# Point defects in crystals that contain hafnium and their maximum shift of a host atom, outward shift of the neighbours and density of states near the Fermi level

This table holds calculated values for 9 point defects in crystals that contain hafnium. It gives their maximum shift of a host atom, outward shift of the neighbours and density of states near the Fermi level. PBEsol in the unnamed code was used.

| crystal | crystal structure | defect | max. shift of a host atom (Å) | mean outward shift of neighbours (Å) | DOS within 0.4 eV of the Fermi level (states/eV per atom) |
|---|---|---|---|---|---|
| HfReSi | P-62m | Si vacancy (9-fold site), cell of 26 atoms | 0.05 | -0.013 | 0.462 |
| ZrHf3 | Pmm2 | Hf vacancy (site 3 of 3), cell of 31 atoms | 0.06 | -0.024 | 0.950 |
| HfB2 | P6/mmm | B vacancy, cell of 53 atoms | 0.07 | 0.071 | 0.129 |
| HfZn2 | cubic Laves | Hf-on-Zn antisite, cell of 24 atoms | 0.10 | 0.092 | 0.879 |
| Hf3Nb5N8 | Pmm2 | Nb vacancy (site 3 of 4), cell of 31 atoms | 0.10 | 0.068 | 0.295 |
| HfTi3CN3 | R3m | Hf vacancy, +4.5% biaxial strain in the (0001) plane, cell of 31 atoms | 0.10 | 0.099 | 0.319 |
| Hf3W3C5 | Cm | W vacancy (site 2 of 2), cell of 32 atoms | 0.11 | 0.031 | 0.313 |
| Zr2HfTi2N5 | Cm | Ti vacancy (site 1 of 2), cell of 29 atoms | 0.15 | 0.119 | 0.276 |
| Hf3Ti3C2N4 | Cm | Ti vacancy (next to 2 C and 4 N), cell of 35 atoms | 0.16 | 0.098 | 0.239 |

- The maximum shift of a host atom is largest for the Ti vacancy in Hf3Ti3C2N4 (0.16 Å) and smallest for the Si vacancy in HfReSi (0.05 Å).
- Crystals with a larger maximum shift of a host atom mostly have a larger outward shift of the neighbours.
- One exception is the W vacancy in Hf3W3C5. It has a larger maximum shift of a host atom than the B vacancy in HfB2 (0.11 Å against 0.07 Å), but a smaller outward shift of the neighbours (0.031 Å against 0.071 Å).
- Among the crystals, 3 contain titanium. On average, their maximum shift of a host atom is 0.14 Å. The remaining crystals average 0.08 Å.